## Crystals that contain vanadium: calculated net spin moments per atom

The net spin moments per atom of 16 crystals that contain vanadium were calculated with WC, using SIESTA 5.4.2, and are collected in the table. Before these calculations, all structures were relaxed with r2SCAN. The mean atomic mass follows from the formula alone and was not calculated.

```
crystal      structure  net moment per atom (μB)  mean atomic mass (u)
HfTi2VO8          Imm2                     0.083                  37.8
Zr2HfVO8          Amm2                     0.083                  45.0
ZrHf2VO8          Cmmm                     0.083                  52.3
Sr2VO4          I4/mmm                     0.121                  41.5
RbV2O5            Pmmn                     0.125                  33.4
ScNb2VO8          C222                     0.151                  34.1
RbV2SbO6         I-42m                     0.199                  40.5
TiNbV2O8          P2/m                     0.250                  30.9
TiV7O16             P1                     0.292                  27.5
VO2               Pnma                     0.333                  27.6
VO2               Pbca                     0.333                  27.6
NbVO4           I4_1md                     0.333                  34.6
V4GaS8           F-43m                     0.385                  40.8
V3Pd3Pt2Ge2       P3m1                     0.572                 100.8
V2Zn5Al           C222                     0.611                  57.0
V2Zn5In           C222                     0.624                  68.0
```

The mean net spin moment per atom is 0.199 μB among the 12 crystals that contain oxygen and 0.548 μB among the remainder. In this set, net spin moment per atom and mean atomic mass do not appear to be related in any clear way.